## Density of states near the Fermi level and maximum atomic spin moment of point defects in crystals that contain iron from calculation

The density of states near the Fermi level and maximum atomic spin moment shown in the table for 9 point defects in crystals that contain iron are not measured but computed, using LDA as implemented in GPAW 26.7.0. It should be kept in mind that the geometries come from a prior relaxation with PBEsol.

```
crystal    crystal structure                              defect  DOS within 0.4 eV of the Fermi level (states/eV per atom)  max. spin moment of an atom (μB)
Fe9CoPt2                P2/m                            11.1% Mn                                                      1.006                             2.814
FeCo               CsCl type          Pb-doped, cell of 32 atoms                                                      1.049                             2.596
Fe3Sn                  Fm-3m          As-doped, cell of 32 atoms                                                      0.933                             2.535
Fe3Pt             Cu3Au type          Pb-doped, cell of 32 atoms                                                      1.290                             2.387
Fe                       bcc          Zn-doped, cell of 32 atoms                                                      1.022                             2.072
Fe3Ge2                 P-6m2                            16.7% Al                                                      0.838                             2.029
Li2Fe2AsP               P4mm  Li-on-P antisite, cell of 24 atoms                                                      0.574                             1.588
LiFeP                 P4/nmm         P vacancy, cell of 23 atoms                                                      0.581                             1.401
FeGe                  P6/mmm                            11.1% Si                                                      0.852                             1.287
```

If we order the crystals by density of states near the Fermi level, we see that those with a higher density of states near the Fermi level mostly also have a larger maximum atomic spin moment, though not in every case. Compare Pb-doped Fe3Pt with Fe9CoPt2 with 11.1% Mn: Pb-doped Fe3Pt has the higher density of states near the Fermi level, 1.290 states/eV per atom against 1.006 states/eV per atom, while its maximum atomic spin moment of 2.387 μB is smaller than the 2.814 μB of Fe9CoPt2 with 11.1% Mn. Another case runs against the tendency too. The density of states near the Fermi level of Zn-doped Fe is higher than that of As-doped Fe3Sn, 1.022 states/eV per atom as against 0.933 states/eV per atom, but Zn-doped Fe shows a smaller maximum atomic spin moment, 2.072 μB as opposed to 2.535 μB. Fe9CoPt2 with 11.1% Mn and Zn-doped Fe have nearly the same density of states near the Fermi level, 1.006 states/eV per atom and 1.022 states/eV per atom, yet their maximum atomic spin moment differs clearly, at 2.814 μB and 2.072 μB respectively.